### Calculated mean nearest-neighbour distance and density: crystals of four elements

The table below collects the mean nearest-neighbour distance and density for 10 crystals of four elements, computed with PET-OMat-S in UPET 0.3.1. Keep in mind that the mean atomic mass is not an output of the calculations, because the formula fixes it.

| crystal | structure | mean nearest-neighbour distance (Å) | mean atomic mass (u) | density (g/cm³) |
|---|---|---|---|---|
| ZrHf2NbN4 | Cmmm | 2.26 | 74.64 | 10.7 |
| TaNbMo2C2 | P3m1 | 2.15 | 81.63 | 10.2 |
| CoCu2Au3Sn6 | P-3m1 | 2.67 | 124.10 | 9.8 |
| Zn3Pd3GeSn | Pm | 2.71 | 88.34 | 9.1 |
| MnFe2CoNi8 | P4/mmm | 2.49 | 57.93 | 8.7 |
| Ni3RuSi3Ge | Pm | 2.34 | 54.25 | 7.0 |
| Sr2ZrNbO6 | P4/mmm | 2.23 | 45.54 | 5.4 |
| Al2Ga3As3P2 | R3m | 2.43 | 54.98 | 4.1 |
| SiGePb2O8 | P-4m2 | 1.74 | 53.59 | 3.4 |
| Al7InP4N4 | Cm | 2.05 | 30.23 | 3.2 |

Most of the time, the crystal with the higher mean atomic mass is also the one with the larger mean nearest-neighbour distance. Not every pair fits. With 81.63 u, TaNbMo2C2 has a higher mean atomic mass than Ni3RuSi3Ge (54.25 u), and still its mean nearest-neighbour distance of 2.15 Å is smaller than that of Ni3RuSi3Ge, 2.34 Å. Look also at ZrHf2NbN4 and Al2Ga3As3P2. With 74.64 u against 54.98 u, ZrHf2NbN4 has the higher mean atomic mass, but its mean nearest-neighbour distance of 2.26 Å is smaller than the 2.43 Å of Al2Ga3As3P2, so this pair breaks the tendency as well. Nothing in the table has a mean nearest-neighbour distance above that of Zn3Pd3GeSn, 2.71 Å, or below that of SiGePb2O8, 1.74 Å. A pair worth pointing out is Ni3RuSi3Ge and SiGePb2O8, whose mean atomic mass is nearly equal at 54.25 u and 53.59 u while their mean nearest-neighbour distance clearly isn't, at 2.34 Å and 1.74 Å.